Calculated change in volume per atom, maximum gap near the Fermi level and distance to the site's neighbours of point defects in crystals that contain oxygen

We collect here the change in volume per atom, maximum gap near the Fermi level and distance to the site's neighbours of 12 point defects in crystals that contain oxygen. r2SCAN calculations in the unnamed code provide every value.

| crystal | crystal structure | defect | change in volume (%) | max. gap near the Fermi level (eV) | mean distance to neighbours (Å) |
|---|---|---|---|---|---|
| TaInO4 | P2/c | 12.5% P | 12.730 | 0.8 | 2.5261 |
| Y2O3 | P-3m1 | 5.56% As | 6.955 | 2.4 | 2.7191 |
| SiO2 | P3_221 | H-doped, cell of 27 atoms | 5.040 | 2.9 | 1.9599 |
| SnO2 | rutile | 3.12% As | 3.553 | 0.4 | 2.4128 |
| HgSO4 | Pmn2_1 | 25% In | 3.198 | 2.1 | 2.1442 |
| GaAgO2 | R-3m | Pb-doped, cell of 52 atoms | 3.065 | 0.7 | 2.2041 |
| In2O3 | R3m | Ce-doped, cell of 35 atoms | 2.256 | 1.3 | 2.1774 |
| LaClO | P4/nmm | I-doped, cell of 48 atoms | 1.849 | 4.4 | 3.5943 |
| K3TaO8 | I-42m | Rb-doped, cell of 24 atoms | 1.794 | 3.9 | 2.7687 |
| MgZnO2 | P3m1 | Cu-doped, cell of 36 atoms | −0.071 | 0.9 | 1.9807 |
| YTaO4 | P2/c | Mo-doped, cell of 24 atoms | −0.387 | 2.3 | 2.0139 |
| BaTe2O6 | Cmcm | La-doped, cell of 36 atoms | −1.221 | 2.0 | 2.8236 |

I-doped LaClO has the largest maximum gap near the Fermi level in the table, 4.4 eV, and SnO2 with 3.12% As the smallest, 0.4 eV. We find no clear connection between the maximum gap near the Fermi level and the distance to the site's neighbours among these crystals.